Crystals of four elements: Poisson's ratio and elastic constant C44

The values in the following table are the Poisson's ratio and elastic constant C44 of 8 crystals of four elements. I obtained them from r2SCAN calculations carried out in the unnamed code.

| crystal | structure | Poisson's ratio | C44 (GPa) |
|---|---|---|---|
| Ca2GaAgSe4 | I-42m | 0.4373 | 3.3 |
| Hg3TeSeS | P3m1 | 0.3694 | 11.5 |
| AlGaAg2O4 | R-3m | 0.3515 | 15.2 |
| Al3NiPtRh | P4mm | 0.3407 | 114.4 |
| Sc2FeGe2Sn4 | I4/mmm | 0.3316 | 26.5 |
| AlGaInAs3 | P6_3mc | 0.2625 | 30.7 |
| Ba2ZrHfO6 | P4/mmm | 0.2407 | 94.8 |
| ZrHfTi2N4 | P4mm | 0.2386 | 137.9 |

Of the crystals listed, ZrHfTi2N4 has the highest elastic constant C44, 137.9 GPa, and Ca2GaAgSe4 the lowest, 3.3 GPa. Where one crystal has a higher elastic constant C44 than another, its Poisson's ratio is usually lower.

Al3NiPtRh has a higher elastic constant C44 than AlGaInAs3 (114.4 GPa against 30.7 GPa), yet its Poisson's ratio is higher: 0.3407 against 0.2625. Taking only the 3 crystals that contain gallium, I get a mean elastic constant C44 of 16.4 GPa. For the rest the mean is 77.0 GPa.